For 15 antimony-doped crystals, the maximum gap near the Fermi level, change in volume per atom and distance to the site's neighbours given here were obtained from calculations with PBE, performed in GPAW 26.7.0.

```
crystal     crystal structure                                                             defect  max. gap near the Fermi level (eV)  change in volume (%)  mean distance to neighbours (Å)
Si4Ge3Sn                   Cm                                         Sb-doped, cell of 32 atoms                               0.223                  0.14                            2.637
CdS                 NiAs type                                         Sb-doped, cell of 36 atoms                               0.325                  1.36                            2.776
Ge2SnTe3                   Cm                                         Sb-doped, cell of 24 atoms                               0.358                 −1.02                            3.162
Ge3TeSeS                   Cm                                         Sb-doped, cell of 24 atoms                               0.363                  0.29                            2.769
SiGe                       Cm                                         Sb-doped, cell of 36 atoms                               0.493                  1.13                            2.641
Si2PbN4                 I-42d                                         Sb-doped, cell of 28 atoms                               0.603                 −0.29                            1.998
Ba2NaLiAs2              P-62m                                         Sb-doped, cell of 36 atoms                               0.679                  1.55                            3.416
GeO2                 P4_2/mnm  Sb-doped, −2% biaxial strain in the (001) plane, cell of 24 atoms                               0.770                  3.56                            2.002
Na3PSe4               P-42_1c                                         Sb-doped, cell of 32 atoms                               0.987                  2.15                            2.508
BAs               zinc blende                                         Sb-doped, cell of 32 atoms                               1.169                  1.80                            2.218
SiGeO4                   Cmmm                                         Sb-doped, cell of 24 atoms                               1.289                  8.40                            2.042
K2Te             antifluorite                                         Sb-doped, cell of 24 atoms                               1.339                  0.90                            3.609
Si3GeO8                  Cmmm                                         Sb-doped, cell of 24 atoms                               1.763                  8.51                            2.051
TiSi2SnO8                Immm                                         Sb-doped, cell of 36 atoms                               1.794                  3.88                            2.028
SiC                  wurtzite                                         Sb-doped, cell of 36 atoms                               2.322                  2.68                            2.101
```

The change in volume per atom and the maximum gap near the Fermi level vary largely in the same direction: a larger change in volume per atom usually coincides with a larger maximum gap near the Fermi level. A counterexample is provided by Sb-doped CdS and Sb-doped Si2PbN4. With a change in volume per atom of 1.36 %, Sb-doped CdS exceeds the −0.29 % of Sb-doped Si2PbN4 in this respect, yet its maximum gap near the Fermi level is smaller: 0.325 eV, as opposed to 0.603 eV for Sb-doped Si2PbN4. In the comparison of Sb-doped GeO2 with Sb-doped K2Te, the expected relation is again not observed: Sb-doped GeO2 shows the larger change in volume per atom (3.56 % versus 0.90 %), and yet its maximum gap near the Fermi level of 0.770 eV is smaller than the value of 1.339 eV for Sb-doped K2Te. The 4 crystals that contain oxygen have a mean maximum gap near the Fermi level of 1.404 eV, while the remaining crystals have a mean of 0.806 eV.